# Calculated minimum direct gap, electron affinity and ionisation energy for films with (110) faces

Here are 10 films with (110) faces together with their minimum direct gap, electron affinity and ionisation energy. These values are calculated, not measured: the method is PBE, and the program is CP2K. Keep in mind that the geometries come from an earlier relaxation with PBEsol.

```
crystal	crystal structure	film	minimum direct gap (eV)	electron affinity (eV)	ionisation energy (eV)
TaBO4(110)	I4_1/amd	13.2 Å	3.4	4.7	8.12
V2Cd2O7(110)	C2/m	16.3 Å	2.7	4.6	7.13
GaN(110)	zinc blende	8.0 Å	1.7	4.2	5.75
HfTiO4(110)	I4_1md	4.7 Å	3.9	4.0	7.83
InP(110)	zinc blende	8.3 Å	1.3	3.9	5.25
Ta2O5(110)	Cmmm	3.7 Å	2.9	3.9	6.76
GaP(110)	zinc blende	3.9 Å	2.1	3.8	5.69
InSb(110)	zinc blende	9.2 Å	0.9	3.8	4.51
ZrO2(110)	I4_1/amd	7.1 Å	3.3	2.7	5.96
Mg4ZnO5(110)	I4/m	14.2 Å	2.9	2.3	4.74
```

The minimum direct gap ranges from 0.9 eV for InSb(110) up to 3.9 eV for HfTiO4(110). Now compare ionisation energy with minimum direct gap. On the whole, the crystals with a higher ionisation energy are also the ones whose minimum direct gap is larger.

An exception appears with GaN(110) and Mg4ZnO5(110). Although GaN(110) has the higher ionisation energy (5.75 eV against 4.74 eV), its minimum direct gap of 1.7 eV is smaller than the 2.9 eV of Mg4ZnO5(110). The 6 crystals that contain oxygen have a mean minimum direct gap of 3.2 eV. For the others, the mean is 1.5 eV.